The Grüneisen parameter, density and Debye temperature of 8 crystals that contain bismuth were obtained from PET-OMAD-S calculations performed with UPET and are collected in the table.

| crystal | Grüneisen parameter at 300 K | density (g/cm³) | elastic Debye temperature (K) |
|---|---|---|---|
| Y4BiAs3 (Pm-3m) | 1.1 | 6.417 | 290.4 |
| Tl2Bi2Te3Se (Cm) | 1.5 | 8.281 | 144.6 |
| Tl2Bi2TeSe3 (Cm) | 1.7 | 8.288 | 156.5 |
| BiPO4 (I4_1/a) | 1.9 | 7.185 | 336.3 |
| PtBiSe (P2_13) | 1.6 | 12.001 | 203.2 |
| Sc2BiSb (P4/mmm) | 1.6 | 6.915 | 258.6 |
| CoBi (NiAs type) | 2.0 | 12.369 | 270.1 |
| K3Bi (P6_3/mmc) | 1.2 | 3.075 | 133.3 |

Where the density is higher, the Grüneisen parameter is mostly larger too. A departure from this tendency is seen for PtBiSe and BiPO4. Although the density of PtBiSe (12.001 g/cm³) is higher than that of BiPO4 (7.185 g/cm³), its Grüneisen parameter is smaller, at 1.6 against 1.9. The largest Grüneisen parameter in the table is found for CoBi (2.0), and the smallest for Y4BiAs3 (1.1).